Computed mean nearest-neighbour distance, formation energy and band gap for crystals that contain selenium

Using MS0 as implemented in VASP 6.6.1, we computed the mean nearest-neighbour distance, formation energy and band gap of 13 crystals that contain selenium. The table below summarizes these values. The column for mean atomic mass is derived from each formula and does not depend on the calculations.

```
crystal      structure  mean nearest-neighbour distance (Å)  mean atomic mass (u)  formation energy (eV/atom)  band gap (eV)
WMoSe6            P4/n                               2.3426                  94.2                       -0.08          0.797
Bi2SeO2         I4/mmm                               2.5159                 105.8                       -0.93          0.646
Hf3TiSe8            P1                               2.6221                 101.3                       -1.18          0.603
NaBeAgSnSe4        I-4                               2.4174                  71.8                       -0.58          0.588
HfTiSe4           P2_1                               2.5942                  90.4                       -1.12          0.470
HfTi3Se8            P1                               2.5712                  79.5                       -1.06          0.386
TiSe2           P2_1/c                               2.5451                  68.6                       -1.01          0.337
InCd2CuSe4       I-42m                               2.5082                  89.9                       -0.51          0.192
InSe            I4/mmm                               2.6458                  96.9                       -0.44          0.000
In2AgAsSe2       I-4m2                               2.6377                  95.1                       -0.36          0.000
P2SeO2          I4/mmm                               2.1904                  34.6                       -0.13          0.000
GaSe            I4/mmm                               2.4649                  74.3                       -0.32          0.000
As2SeO2         I4/mmm                               2.2918                  52.2                       -0.50          0.000
```

- As a rule, though not without exceptions, a larger mean nearest-neighbour distance goes along with a higher mean atomic mass in this set.
- An exception is TiSe2: its mean nearest-neighbour distance is larger than that of WMoSe6 (2.5451 Å against 2.3426 Å), yet its mean atomic mass is lower (68.6 u against 94.2 u).
- HfTiSe4 and Bi2SeO2 likewise do not follow the pattern: with a mean nearest-neighbour distance of 2.5942 Å, HfTiSe4 lies above Bi2SeO2 at 2.5159 Å, but the mean atomic mass of HfTiSe4, 90.4 u, is lower than the 105.8 u found for Bi2SeO2.
- The largest mean nearest-neighbour distance in the table belongs to InSe (2.6458 Å), and the smallest belongs to P2SeO2 (2.1904 Å).